## Computed data for point defects in crystals that contain nickel: density of states near the Fermi level and maximum atomic spin moment

The table lists the calculated density of states near the Fermi level and maximum atomic spin moment of 11 point defects in crystals that contain nickel, obtained with r2SCAN+rVV10 in the unnamed code. Structural relaxation was carried out beforehand with r2SCAN.

```
crystal    crystal structure                                        defect  DOS within 0.4 eV of the Fermi level (states/eV per atom)  max. spin moment of an atom (μB)
La3Ni2O6              I4/mmm                     S-doped, cell of 33 atoms                                                       0.15                              1.25
LiNiP2O7                  C2                   P vacancy, cell of 32 atoms                                                       0.21                              1.60
FeNi                  P4/mmm                    Au-doped, cell of 32 atoms                                                       0.61                              3.00
Ni9Sn2Sb              P4/mmm                    Fe-doped, cell of 48 atoms                                                       0.62                              2.79
MnNi3             Cu3Au type                    Mo-doped, cell of 32 atoms                                                       0.63                              3.68
Mn3Co2Ni7               P2/m    Ni vacancy (site 5 of 5), cell of 23 atoms                                                       0.71                              3.61
Mn2CoNi9              P4/mmm                    Mo-doped, cell of 48 atoms                                                       0.77                              3.71
AlNi7                  Fm-3m  Ni vacancy (next to 12 Ni), cell of 31 atoms                                                       0.93                              0.96
Ni8Ge                 I4/mmm                    Fe-doped, cell of 27 atoms                                                       0.99                              3.10
CoNi9Pd2              P4/mmm                  Pd vacancy, cell of 47 atoms                                                       1.07                              2.13
Ni3Pt             Cu3Au type                    Cu-doped, cell of 32 atoms                                                       1.10                              0.95
```

The density of states near the Fermi level and the maximum atomic spin moment show no clear relation in this table. Of all entries, Cu-doped Ni3Pt has the highest density of states near the Fermi level and S-doped La3Ni2O6 the lowest density of states near the Fermi level, with 1.10 states/eV per atom and 0.15 states/eV per atom.